Listed are 9 films with (100) faces with their work function, surface energy and mean nearest-neighbour distance, each calculated with PBE in VASP 6.6.1.

```json
[
  {"crystal": "LaNiBN(100)", "crystal structure": "P4/nmm", "film": "3.8 Å", "work function (eV)": 2.75, "surface energy (J/m²)": 1.4, "mean nearest-neighbour distance (Å)": 1.8348},
  {"crystal": "YScN2(100)", "crystal structure": "P4/nmm", "film": "5.0 Å", "work function (eV)": 3.06, "surface energy (J/m²)": 2.5, "mean nearest-neighbour distance (Å)": 2.1817},
  {"crystal": "Ti4CN(100)", "crystal structure": "Cmmm", "film": "10.6 Å", "work function (eV)": 3.61, "surface energy (J/m²)": 2.6, "mean nearest-neighbour distance (Å)": 2.0753},
  {"crystal": "NbW2(100)", "crystal structure": "I4/mmm", "film": "4.8 Å", "work function (eV)": 3.78, "surface energy (J/m²)": 3.6, "mean nearest-neighbour distance (Å)": 2.6516},
  {"crystal": "CaNi2Si2(100)", "crystal structure": "I4/mmm", "film": "6.0 Å", "work function (eV)": 3.87, "surface energy (J/m²)": 1.4, "mean nearest-neighbour distance (Å)": 2.4046},
  {"crystal": "ZnAl4Cu(100)", "crystal structure": "I422", "film": "9.3 Å", "work function (eV)": 4.14, "surface energy (J/m²)": 1.0, "mean nearest-neighbour distance (Å)": 2.5227},
  {"crystal": "Al4CuIr(100)", "crystal structure": "I422", "film": "9.1 Å", "work function (eV)": 4.23, "surface energy (J/m²)": 1.4, "mean nearest-neighbour distance (Å)": 2.4888},
  {"crystal": "NbW2Si6(100)", "crystal structure": "C2/m", "film": "12.0 Å", "work function (eV)": 4.32, "surface energy (J/m²)": 2.2, "mean nearest-neighbour distance (Å)": 2.5795},
  {"crystal": "CuAg2Sn(100)", "crystal structure": "Pmmn", "film": "9.4 Å", "work function (eV)": 4.39, "surface energy (J/m²)": 0.6, "mean nearest-neighbour distance (Å)": 2.8440}
]
```

In the table, the largest mean nearest-neighbour distance belongs to CuAg2Sn(100) (2.8440 Å) and the smallest mean nearest-neighbour distance to LaNiBN(100) (1.8348 Å). A larger work function mostly goes with a larger mean nearest-neighbour distance. A counterexample is Al4CuIr(100), whose work function of 4.23 eV is larger than the 3.78 eV of NbW2(100), while its mean nearest-neighbour distance, 2.4888 Å, is smaller than the 2.6516 Å found for NbW2(100).